### Exercise: mean nearest-neighbour distance and surface energy for films that contain platinum

This exercise uses 9 films that contain platinum. Their mean nearest-neighbour distance and surface energy come from calculations with CHGNet 0.3.0 in the chgnet package.

```json
[
  {"crystal": "FeCoPt(11-20)", "crystal structure": "P3m1", "film": "6.6 Å", "mean nearest-neighbour distance (Å)": 2.4522, "surface energy (J/m²)": 1.254},
  {"crystal": "PtSi(010)", "crystal structure": "Pnma", "film": "5.4 Å", "mean nearest-neighbour distance (Å)": 2.4090, "surface energy (J/m²)": 0.797},
  {"crystal": "ScPt3(111)", "crystal structure": "Cu3Au type", "film": "6.9 Å", "mean nearest-neighbour distance (Å)": 2.7878, "surface energy (J/m²)": 0.965},
  {"crystal": "Pt2SiGe(100)", "crystal structure": "Pmn2_1", "film": "3.7 Å", "mean nearest-neighbour distance (Å)": 2.4053, "surface energy (J/m²)": 0.767},
  {"crystal": "CuPt(10-10)", "crystal structure": "R-3m", "film": "3.9 Å", "mean nearest-neighbour distance (Å)": 2.5807, "surface energy (J/m²)": 1.244},
  {"crystal": "ZrPt(001)", "crystal structure": "Cmcm", "film": "6.4 Å", "mean nearest-neighbour distance (Å)": 2.7429, "surface energy (J/m²)": 1.107},
  {"crystal": "CoPt(11-20)", "crystal structure": "R-3m", "film": "9.3 Å", "mean nearest-neighbour distance (Å)": 2.5453, "surface energy (J/m²)": 1.319},
  {"crystal": "Sr2CdPt2(100)", "crystal structure": "Immm", "film": "6.8 Å", "mean nearest-neighbour distance (Å)": 2.8449, "surface energy (J/m²)": 0.567},
  {"crystal": "CoNiPt(11-20)", "crystal structure": "P3m1", "film": "5.2 Å", "mean nearest-neighbour distance (Å)": 2.4301, "surface energy (J/m²)": 1.500}
]
```

The surface energy ranges from 0.567 J/m² for Sr2CdPt2(100) to 1.500 J/m² for CoNiPt(11-20). There is no clear connection between the surface energy and the mean nearest-neighbour distance in these data. Split the table in two. The 3 crystals that contain cobalt have a mean surface energy of 1.358 J/m². The rest have 0.908 J/m².